Band gaps of crystals that contain zinc

For this exercise I calculated the band gaps of 8 crystals that contain zinc with LDA (VWN), running FLEUR MaX-R8.1, and collected the results in the table below. The crystal structures come from an earlier relaxation with HSE06. The mean atomic mass in the table is not a result of the calculations. It follows from the formula alone.

```
crystal            band gap (eV)  mean atomic mass (u)
ZnO (wurtzite)              0.73                    41
ZnS (P6_3mc)                1.84                    49
ZnO2 (Pa-3)                 2.27                    32
ZnAl2Se4 (I-42m)            1.86                    62
Ba3ZnP2O (P4/mmm)           0.36                    79
Mg5ZnTe6 (P-31m)            0.00                    79
ZnTe (wurtzite)             0.95                    96
V2Zn2O7 (C2/m)              2.34                    31
```

I see a tendency for band gap and mean atomic mass to move in opposite directions, with some exceptions. Compare ZnAl2Se4 with ZnO: with band gap values of 1.86 eV and 0.73 eV, the band gap of ZnAl2Se4 is larger. Its mean atomic mass, however, is higher, at 62 u against 41 u.

Band gaps calculated with LDA (VWN) are usually smaller than measured ones.